Results for crystals of space group Amm2: volume per atom, transverse speed of sound and bulk modulus

VASP 6.6.1 calculations at the PBEsol level provide the volume per atom, transverse speed of sound and bulk modulus listed here for 6 crystals of space group Amm2.

```json
[
  {"crystal": "Ta2Co5Ir", "volume per atom (Å³)": 12.16, "transverse speed of sound (km/s)": 3.101, "bulk modulus (GPa)": 287.10},
  {"crystal": "RbNbO3", "volume per atom (Å³)": 13.44, "transverse speed of sound (km/s)": 3.029, "bulk modulus (GPa)": 106.87},
  {"crystal": "Ba2TiPbO6", "volume per atom (Å³)": 14.52, "transverse speed of sound (km/s)": 3.025, "bulk modulus (GPa)": 112.13},
  {"crystal": "ScNbPb2O6", "volume per atom (Å³)": 13.72, "transverse speed of sound (km/s)": 2.503, "bulk modulus (GPa)": 109.17},
  {"crystal": "AlIn3As3P", "volume per atom (Å³)": 26.08, "transverse speed of sound (km/s)": 2.483, "bulk modulus (GPa)": 62.32},
  {"crystal": "MgZnCd2Se4", "volume per atom (Å³)": 26.15, "transverse speed of sound (km/s)": 1.869, "bulk modulus (GPa)": 53.66}
]
```

Of all entries, MgZnCd2Se4 has the largest volume per atom, at 26.15 Å³, and Ta2Co5Ir the smallest, at 12.16 Å³. The table shows a tendency for a higher transverse speed of sound to go along with a smaller volume per atom. Not every pair follows this. For Ba2TiPbO6, the transverse speed of sound is higher than for ScNbPb2O6 (3.025 km/s against 2.503 km/s), but the volume per atom is larger (14.52 Å³ against 13.72 Å³). A mean volume per atom of 13.89 Å³ is found for the 3 crystals that contain oxygen, against 21.46 Å³ for the others. For ScNbPb2O6, transverse speed of sound is 2.503 km/s and volume per atom is 13.72 Å³. For AlIn3As3P, transverse speed of sound is nearly the same at 2.483 km/s, while volume per atom is clearly different at 26.08 Å³.